The table below lists the mean nearest-neighbour distance and in-plane Young's modulus of 9 sheets that contain iodine, calculated with PET-OMAD-S in UPET.

<table>
<tr><th>crystal</th><th>mean nearest-neighbour distance (Å)</th><th>in-plane Young's modulus (N/m)</th></tr>
<tr><td>PbIF</td><td>2.807</td><td>40.6</td></tr>
<tr><td>PbI2</td><td>3.214</td><td>10.3</td></tr>
<tr><td>HfIN</td><td>2.430</td><td>145.2</td></tr>
<tr><td>CdI2</td><td>2.974</td><td>21.4</td></tr>
<tr><td>CaI2</td><td>3.106</td><td>15.1</td></tr>
<tr><td>Zn2PI</td><td>2.390</td><td>47.2</td></tr>
<tr><td>SnI2</td><td>3.159</td><td>12.8</td></tr>
<tr><td>GeI2</td><td>2.976</td><td>20.0</td></tr>
<tr><td>LiAlI4</td><td>2.757</td><td>22.2</td></tr>
</table>

A larger mean nearest-neighbour distance mostly goes together with a lower in-plane Young's modulus in this table. One departure from the trend concerns PbIF and LiAlI4. With a mean nearest-neighbour distance of 2.807 Å, PbIF lies above LiAlI4 at 2.757 Å, but its in-plane Young's modulus, 40.6 N/m, is higher than that of LiAlI4, 22.2 N/m. The largest mean nearest-neighbour distance in the table belongs to PbI2 (3.214 Å), the smallest to Zn2PI (2.390 Å).